**Screening results: gap between filled and empty levels and maximum atomic spin moment for point defects in crystals that contain oxygen**

We ran r2SCAN calculations in VASP for 10 point defects in crystals that contain oxygen. The table gives the resulting gap between filled and empty levels and maximum atomic spin moment for each of them. The crystal structures were relaxed beforehand with PBE.

| crystal | crystal structure | defect | gap between filled and empty levels (eV) | max. spin moment of an atom (μB) |
|---|---|---|---|---|
| Li2NbBiO6 | R3 | Bi interstitial, cell of 41 atoms | 0.32 | 0.189 |
| Mg2SiGeO6 | R3 | Mg-on-Ge antisite, cell of 40 atoms | 0.00 | 0.163 |
| Li2MgMn3O8 | R-3m | Li-on-Mn antisite, cell of 28 atoms | 0.00 | 2.898 |
| Be2Al3GaO8 | Pm | Al vacancy (site 1 of 3), cell of 41 atoms | 0.00 | 0.838 |
| Zr3GeO8 | I-42m | Zr vacancy (8-fold site), cell of 23 atoms | 0.00 | 0.551 |
| GeO2 | P3_121 | Ge vacancy, cell of 26 atoms | 0.77 | 0.848 |
| ZnBeO2 | I-42d | Zn vacancy, cell of 31 atoms | 0.60 | 0.411 |
| TiO2 | C2 | 25% Al | 0.57 | 0.419 |
| Al2GaInO6 | R3 | Pb-doped, cell of 40 atoms | 0.23 | 0.238 |
| Sr2TaGaO6 | I4/m | Cl-doped, cell of 40 atoms | 0.00 | 0.320 |

Sorting by gap between filled and empty levels leaves the maximum atomic spin moment without a clear pattern.